For this table I ran CP2K with optB88-vdW on 10 crystals of space group R3m and took their density of states near the Fermi level and Fermi velocity from the output. All structures had been relaxed with PBEsol first, and I used them as they were. The column with the mean atomic mass is taken from the formula, not from the calculations.

| crystal | mean atomic mass (u) | DOS within 0.2 eV of the Fermi level (states/eV per atom) | mean Fermi velocity (×10⁵ m/s) |
|---|---|---|---|
| YZrHCl | 54.1 | 1.08 | 1.59 |
| MoSiC2 | 37.0 | 0.40 | 3.10 |
| WSiC2 | 59.0 | 0.39 | 3.40 |
| VMoC | 53.0 | 0.79 | 3.61 |
| TaSiC2 | 58.3 | 0.39 | 3.63 |
| Hg2PCl | 116.9 | 0.16 | 3.78 |
| Hg2PH | 108.3 | 0.33 | 5.05 |
| Hg2PF | 112.8 | 0.22 | 5.32 |
| SrHfBiSb | 149.2 | 0.23 | 6.08 |
| TaNbCN | 75.0 | 0.29 | 7.79 |

I get the highest Fermi velocity for TaNbCN (7.79 ×10⁵ m/s) and the lowest Fermi velocity for YZrHCl (1.59 ×10⁵ m/s). There is a loose tendency for crystals with a higher Fermi velocity to have a lower density of states near the Fermi level.

Compare TaNbCN with Hg2PCl. The Fermi velocity of TaNbCN is 7.79 ×10⁵ m/s, that of Hg2PCl 3.78 ×10⁵ m/s, but the density of states near the Fermi level of TaNbCN, 0.29 states/eV per atom, is higher than that of Hg2PCl, 0.16 states/eV per atom. The density of states near the Fermi level of VMoC is 0.79 states/eV per atom and that of TaSiC2 is 0.39 states/eV per atom, even though their Fermi velocities are nearly equal (3.61 ×10⁵ m/s and 3.63 ×10⁵ m/s).